The table collects the calculated change in volume per atom and gap between filled and empty levels of 8 point defects in crystals that contain carbon, obtained with r2SCAN+D3(BJ)-ATM as implemented in the unnamed plane-wave code.

| crystal | crystal structure | defect | change in volume (%) | gap between filled and empty levels (eV) |
|---|---|---|---|---|
| CuBC4N4 | P-43m | P-doped, cell of 40 atoms | 2.63 | 2.837 |
| CsCSN | Pnma | 12.5% Sb | 3.00 | 0.613 |
| CsCuC2 | P4_2/mmc | P-doped, cell of 32 atoms | 0.53 | 0.223 |
| CN | Pnnm | Ga-doped, cell of 64 atoms | 3.40 | 0.146 |
| SiC | P6_3mc | Bi-doped, cell of 48 atoms | 2.73 | 0.000 |
| GeC | P3m1 | B-doped, cell of 40 atoms | 0.85 | 0.000 |
| Si5GeC4 | I-4 | In-doped, cell of 40 atoms | 2.37 | 0.000 |
| Si7SnC8 | F-43m | 12.5% As | 9.16 | 0.000 |

The change in volume per atom and the gap between filled and empty levels do not appear to be related in any systematic way here.